**Crystals of three elements and their volume per atom, density and bulk modulus**

The volume per atom, density and bulk modulus of 9 crystals of three elements follow. They were calculated with UPET 0.3.1, using PET-OMat-S+D3(BJ).

\begin{tabular}{lrrr}
\hline
crystal & volume per atom (Å³) & density (g/cm³) & bulk modulus (GPa) \\
\hline
Al2TeSe (R3m) & 27.4 & 3.952 & 27 \\
Bi4TeSe5 (Cm) & 29.3 & 7.706 & 35 \\
ZrPtSe4 (P2/m) & 22.6 & 7.383 & 37 \\
Ba3SrS6 (Imm2) & 27.4 & 4.199 & 39 \\
Ga4BiSb3 (Cm) & 29.6 & 5.976 & 47 \\
LuNiBi (half-Heusler) & 21.0 & 11.677 & 91 \\
IrSbTe (Pca2\_1) & 21.9 & 11.150 & 139 \\
SrTiO3 (cubic perovskite) & 12.0 & 5.073 & 175 \\
TiSiC2 (P3m1) & 11.6 & 3.588 & 183 \\
\hline
\end{tabular}

TiSiC2 has the highest bulk modulus in the table, 183 GPa. Al2TeSe has the lowest bulk modulus, 27 GPa. The volume per atom and the bulk modulus tend to move in opposite directions. A larger volume per atom usually comes with a lower bulk modulus. Compare Ga4BiSb3 and Al2TeSe. The volume per atom of Ga4BiSb3 is larger: 29.6 Å³ against 27.4 Å³. But its bulk modulus is higher: 47 GPa against 27 GPa. Crystals that contain selenium: 3 entries, mean bulk modulus 33 GPa. All others: mean bulk modulus 112 GPa.